### Mean nearest-neighbour distance and surface energy of films that contain oxygen

This section looks at 16 films that contain oxygen. For each of them, the mean nearest-neighbour distance and surface energy were calculated with SevenNet-0, using SevenNet.

```json
[
  {"crystal": "CsO2(100)", "crystal structure": "I4/mmm", "film": "6.7 Å", "mean nearest-neighbour distance (Å)": 1.9088, "surface energy (J/m²)": 0.16},
  {"crystal": "InCu3O2(0001)", "crystal structure": "R-3m", "film": "13.0 Å", "mean nearest-neighbour distance (Å)": 1.9419, "surface energy (J/m²)": 0.25},
  {"crystal": "ZnCd2HgO4(11-20)", "crystal structure": "P3m1", "film": "3.5 Å", "mean nearest-neighbour distance (Å)": 2.0608, "surface energy (J/m²)": 0.31},
  {"crystal": "Al2In2S5O(100)", "crystal structure": "C2", "film": "4.5 Å", "mean nearest-neighbour distance (Å)": 2.2737, "surface energy (J/m²)": 0.42},
  {"crystal": "BiAsO4(001)", "crystal structure": "I4_1/a", "film": "11.6 Å", "mean nearest-neighbour distance (Å)": 1.8454, "surface energy (J/m²)": 0.44},
  {"crystal": "GeO2(0001)", "crystal structure": "P3_221", "film": "9.6 Å", "mean nearest-neighbour distance (Å)": 1.7539, "surface energy (J/m²)": 0.52},
  {"crystal": "ScTaO4(100)", "crystal structure": "I-4m2", "film": "3.9 Å", "mean nearest-neighbour distance (Å)": 1.9459, "surface energy (J/m²)": 0.64},
  {"crystal": "VO2(100)", "crystal structure": "rutile", "film": "4.6 Å", "mean nearest-neighbour distance (Å)": 1.8168, "surface energy (J/m²)": 0.65},
  {"crystal": "LaSO(110)", "crystal structure": "Cmce", "film": "8.0 Å", "mean nearest-neighbour distance (Å)": 2.2090, "surface energy (J/m²)": 0.73},
  {"crystal": "Sr2HfTiO6(100)", "crystal structure": "I4/m", "film": "5.6 Å", "mean nearest-neighbour distance (Å)": 2.0172, "surface energy (J/m²)": 0.83},
  {"crystal": "MgSiO3(0001)", "crystal structure": "R-3", "film": "18.3 Å", "mean nearest-neighbour distance (Å)": 1.8254, "surface energy (J/m²)": 0.98},
  {"crystal": "MgZn3O4(11-20)", "crystal structure": "R3m", "film": "6.5 Å", "mean nearest-neighbour distance (Å)": 1.9273, "surface energy (J/m²)": 0.99},
  {"crystal": "TiO2(001)", "crystal structure": "I4_1/amd", "film": "7.2 Å", "mean nearest-neighbour distance (Å)": 1.9496, "surface energy (J/m²)": 1.02},
  {"crystal": "ThSiO4(110)", "crystal structure": "I4_1/amd", "film": "10.1 Å", "mean nearest-neighbour distance (Å)": 1.7675, "surface energy (J/m²)": 1.11},
  {"crystal": "HfO2(001)", "crystal structure": "rutile", "film": "8.1 Å", "mean nearest-neighbour distance (Å)": 2.0018, "surface energy (J/m²)": 1.94},
  {"crystal": "HfTiO4(001)", "crystal structure": "P2_1", "film": "5.0 Å", "mean nearest-neighbour distance (Å)": 1.9389, "surface energy (J/m²)": 2.17}
]
```

Of the crystals in the table, HfTiO4(001) has the highest surface energy, at 2.17 J/m², and CsO2(100) has the lowest surface energy, at 0.16 J/m². Knowing the mean nearest-neighbour distance of a crystal here does not say much about its surface energy. The surface energy of ScTaO4(100) is 0.64 J/m² and that of HfTiO4(001) is 2.17 J/m², a clear difference, even though their mean nearest-neighbour distance is nearly the same (1.9459 Å and 1.9389 Å).